Computed density and lattice parameter a for crystals with the hcp structure

Below are the calculated density and lattice parameter a of 6 crystals with the hcp structure. All values come from SevenNet-0 calculations in SevenNet.

```json
[
  {"crystal": "Sc", "density (g/cm³)": 3.0, "a (Å)": 3.2662},
  {"crystal": "Zr", "density (g/cm³)": 6.5, "a (Å)": 3.2165},
  {"crystal": "Sb", "density (g/cm³)": 7.3, "a (Å)": 3.3902},
  {"crystal": "Cd", "density (g/cm³)": 8.1, "a (Å)": 3.0372},
  {"crystal": "Ta", "density (g/cm³)": 16.0, "a (Å)": 2.9518},
  {"crystal": "Au", "density (g/cm³)": 18.0, "a (Å)": 2.9386}
]
```

Among these crystals, the lattice parameter a is largest for Sb, at 3.3902 Å, and smallest for Au, at 2.9386 Å. As a tendency, the density is lower for the crystals with a larger lattice parameter a. Sb does not follow this tendency: its lattice parameter a is larger than that of Sc (3.3902 Å compared with 3.2662 Å), yet its density is higher (7.3 g/cm³ compared with 3.0 g/cm³).